Calculations with PET-OMAD-S+D3(BJ), run in UPET, supplied the minimum optical phonon frequency, maximum zone-centre phonon frequency without LO shift and density of the 10 crystals of space group R3m collected in the table below. The mean atomic mass does not come from the calculations at all but simply from the composition in the formula.

| crystal | min. optical phonon at Γ (cm⁻¹) | max. phonon at Γ, no LO shift (cm⁻¹) | mean atomic mass (u) | density (g/cm³) |
|---|---|---|---|---|
| Cd2TeSe | 24 | 185 | 107.8 | 5.96 |
| AlIn4Sb3As2 | 26 | 319 | 100.1 | 5.58 |
| GaAlSb2 | 43 | 328 | 85.1 | 5.07 |
| Zn2TeSe | 41 | 224 | 84.3 | 5.76 |
| In2AsP | 44 | 316 | 83.9 | 5.36 |
| WS2 | 290 | 431 | 82.7 | 8.34 |
| Cd5Se2S3 | 22 | 301 | 81.6 | 5.36 |
| Ga3AlAs4 | 45 | 373 | 67.0 | 5.04 |
| Ga2AsP | 59 | 359 | 61.3 | 4.91 |
| Al2AsP | 75 | 427 | 40.0 | 3.15 |

- There is a general trend linking the two properties. Crystals whose minimum optical phonon frequency is higher mostly have a maximum zone-centre phonon frequency without LO shift that is higher too.
- The comparison between Cd2TeSe and Cd5Se2S3 breaks the pattern. The minimum optical phonon frequency is 24 cm⁻¹ for Cd2TeSe and 22 cm⁻¹ for Cd5Se2S3, but the maximum zone-centre phonon frequency without LO shift of Cd2TeSe, 185 cm⁻¹, is lower than the 301 cm⁻¹ found for Cd5Se2S3.
- Going down the group for one element while the rest stays fixed pushes the maximum zone-centre phonon frequency without LO shift downwards without interruption: Al2AsP 427 cm⁻¹, Ga2AsP 359 cm⁻¹, In2AsP 316 cm⁻¹.
- The highest maximum zone-centre phonon frequency without LO shift in the table belongs to WS2, at 431 cm⁻¹, while Cd2TeSe sits at the other end with 185 cm⁻¹.
- A mean maximum zone-centre phonon frequency without LO shift of 237 cm⁻¹ for the 3 crystals that contain selenium stands against 365 cm⁻¹ for all the others.